### Calculated mean nearest-neighbour distance and work function of films that contain carbon

This table summarises the mean nearest-neighbour distance and work function of 17 films that contain carbon. The values are not measured but were calculated with PBEsol in VASP.

```
crystal          crystal structure                    film  mean nearest-neighbour distance (Å)  work function (eV)
LiC6(10-10)                 P6/mmm                   7.5 Å                                1.486                 5.6
Fe2C(001)                     Pnnm                   4.2 Å                                1.861                 4.7
TiMoC(11-20)                  P3m1                   6.0 Å                                2.036                 3.6
HfTa4C5(100)                  C2/m                   4.6 Å                                2.043                 4.5
Ti2WMoC4(010)                 C2/m                   6.1 Å                                2.052                 4.2
W2C(001)                      Pbcn                   5.2 Å                                2.053                 4.1
Ta3CN2(010)                   Amm2                  18.3 Å                                2.065                 4.5
VW2CN2(010)                   Amm2                   7.1 Å                                2.066                 4.6
Ti5VC6(010)                   C2/m                  13.6 Å                                2.075                 3.7
TaNbVC3(010)                  Imm2                   8.7 Å                                2.076                 3.9
Ta3V2C5(11-20)                   –   8 Å, V at the surface                                2.078                 4.0
Nb4Mo2C3(10-10)                  –  8 Å, Mo at the surface                                2.119                 3.8
HfTiCN(110)                 P4/mmm                   4.5 Å                                2.120                 2.8
HfTiC(010)                    Cmmm                   3.8 Å                                2.139                 3.8
Hf2TiC3(001)                  Immm                   9.6 Å                                2.159                 3.3
TaNb2C3(001)                I4/mmm                  20.0 Å                                2.181                 3.7
Hf2CN(110)                  P4/mmm                   4.5 Å                                2.203                 2.6
```

The work function ranges from 2.6 eV for Hf2CN(110) to 5.6 eV for LiC6(10-10). In general, the mean nearest-neighbour distance decreases as the work function increases, although the correspondence is not strict. Ta3V2C5(11-20) departs from this trend. Its work function is larger than that of TiMoC(11-20) (4.0 eV against 3.6 eV), yet its mean nearest-neighbour distance is larger (2.078 Å against 2.036 Å).